Results for crystals that contain bismuth: mean nearest-neighbour distance, density and formation energy

Here we collect 11 crystals that contain bismuth and their mean nearest-neighbour distance, density and formation energy. Every value was calculated with PET-OMAD-S, using UPET 0.3.1.

```
crystal	structure	mean nearest-neighbour distance (Å)	density (g/cm³)	formation energy (eV/atom)
AgBi2	P6/mmm	3.15	10.7	0.2199
SrMg2Bi2	P-3m1	3.02	5.9	-0.6190
MgHfBi2	R-3m	2.98	9.7	-0.1278
Rb2TlBiCl6	Fm-3m	2.97	3.7	-1.3957
GeBiAsTe4	I-4m2	2.93	7.0	0.0275
Tl2BiSbS4	C2/m	2.86	7.1	-0.3863
Li3BiTe4	I-42m	2.70	4.9	-0.4343
CuBi	NiAs type	2.67	10.9	0.0861
Al2Ga5Bi3As4	R3m	2.53	6.0	-0.1035
SrBiAsS6	P312	2.46	4.1	-0.3198
Cu2BiSbS4	Pmn2_1	2.33	5.9	-0.3122
```

There is a rough trend that the density is higher where the formation energy is higher. The trend breaks for SrBiAsS6 and SrMg2Bi2. SrBiAsS6 has a formation energy of -0.3198 eV/atom and SrMg2Bi2 one of -0.6190 eV/atom, yet the density is 4.1 g/cm³ for SrBiAsS6 and 5.9 g/cm³ for SrMg2Bi2, so lower for SrBiAsS6. The highest formation energy in the table belongs to AgBi2 (0.2199 eV/atom), the lowest formation energy to Rb2TlBiCl6 (-1.3957 eV/atom).